Using SIESTA and PBEsol, I worked out the shear modulus, elastic constant C12 and lattice parameter c of 7 crystals of space group I-4 that contain sulfur. The results are gathered in the table.

```json
[
  {"crystal": "BiPS4", "shear modulus (GPa)": 13, "C12 (GPa)": 42.2, "c (Å)": 6.80},
  {"crystal": "HfTiS4", "shear modulus (GPa)": 8, "C12 (GPa)": 3.6, "c (Å)": 10.17},
  {"crystal": "VBS4", "shear modulus (GPa)": 13, "C12 (GPa)": 7.3, "c (Å)": 9.12},
  {"crystal": "AlPS4", "shear modulus (GPa)": 18, "C12 (GPa)": 3.5, "c (Å)": 8.72},
  {"crystal": "TiSnS4", "shear modulus (GPa)": 11, "C12 (GPa)": 7.4, "c (Å)": 10.24},
  {"crystal": "InPS4", "shear modulus (GPa)": 14, "C12 (GPa)": 10.7, "c (Å)": 9.00},
  {"crystal": "NiCu2PbS4", "shear modulus (GPa)": 15, "C12 (GPa)": 70.3, "c (Å)": 10.53}
]
```

In this table I find no clear connection between the lattice parameter c and the elastic constant C12. The highest elastic constant C12 in the table belongs to NiCu2PbS4, at 70.3 GPa, and the lowest to AlPS4, at 3.5 GPa.